Calculations with SevenNet-0 in SevenNet 0.13.0 gave the lattice parameter b, lattice parameter a and density of 8 crystals of space group P2_1/m that contain nitrogen, which are collected in the table. The mean atomic mass requires no calculation of the kind described here. It is fixed by the formula.

| crystal | b (Å) | a (Å) | mean atomic mass (u) | density (g/cm³) |
|---|---|---|---|---|
| Si2GeN4 | 2.9838 | 7.768 | 26 | 3.9 |
| Ge2SiN4 | 3.0448 | 7.942 | 33 | 4.6 |
| Sc3AlN4 | 3.1086 | 5.428 | 27 | 4.2 |
| TaWMo2N2 | 3.1184 | 6.211 | 97 | 13.1 |
| Zr2TiN3 | 3.1957 | 5.521 | 45 | 6.6 |
| ZrHfCN | 3.2757 | 5.671 | 74 | 9.9 |
| LaCN2Cl | 4.0274 | 5.368 | 43 | 4.4 |
| LaCBrN2 | 4.0995 | 5.421 | 52 | 5.0 |

The data indicate that a smaller lattice parameter a is usually found alongside a larger lattice parameter b. Against the tendency, ZrHfCN shows a larger lattice parameter b than Sc3AlN4 (3.2757 Å against 3.1086 Å) together with a larger lattice parameter a (5.671 Å against 5.428 Å). The 3 crystals that contain carbon have a mean lattice parameter a of 5.487 Å. The others have a mean of 6.574 Å.